The values in the table are the surface energy, ionisation energy, band gap and electron affinity of 16 films that contain sulfur, each calculated with PBEsol in VASP 6.6.1.

```
crystal          crystal structure    film  surface energy (J/m²)  ionisation energy (eV)  band gap (eV)  electron affinity (eV)
HgS(110)               zinc blende  12.5 Å                  0.232                     5.5          0.407                   5.122
Te8S(100)                       C2  14.7 Å                  0.206                     4.7          0.501                   4.197
GeSn4Te2S3(010)                R3m   8.3 Å                  0.253                     4.6          0.784                   3.837
CdHg4S5(11-20)                 R3m   8.3 Å                  0.257                     5.6          0.867                   4.737
Sc2S3(010)                    C2/m  21.9 Å                  0.585                     5.4          0.949                   4.439
Pb2SeS(110)                   P4mm  12.3 Å                  0.235                     4.4          0.981                   3.447
ZnHg2Te2S(010)                Imm2   4.4 Å                  0.184                     4.8          1.006                   3.753
Mg2SeS(11-20)                 R-3m   9.4 Å                  0.928                     4.9          1.066                   3.825
KHgS(001)                     C2/m   7.1 Å                  0.174                     3.1          1.151                   1.938
CdPbSeS(11-20)                 R3m   6.0 Å                  0.348                     5.0          1.402                   3.610
ZnCd4Se2S3(100)               Imm2   8.2 Å                  0.361                     5.9          1.660                   4.248
Mg3ZnS4(11-20)                R-3m   7.3 Å                  0.826                     5.3          1.672                   3.616
AgBiS2(11-20)                 R-3m   8.3 Å                  0.239                     5.2          1.724                   3.493
Zn2SeS(10-10)               P6_3mc   6.7 Å                  0.483                     5.6          1.744                   3.838
ZrHfS4(010)                 P2_1/c   6.3 Å                  0.481                     6.7          2.172                   4.576
BaS(11-20)               NiAs type   4.4 Å                  0.520                     4.6          2.327                   2.295
```

Among these crystals, ZrHfS4(010) had the highest ionisation energy, at 6.7 eV, and KHgS(001) the lowest, at 3.1 eV. Where the electron affinity was larger, the ionisation energy was usually higher too. A counterexample came from Te8S(100) and Mg3ZnS4(11-20): with 4.197 eV the electron affinity of Te8S(100) was larger than the 3.616 eV of Mg3ZnS4(11-20), but its ionisation energy of 4.7 eV was lower than 5.3 eV.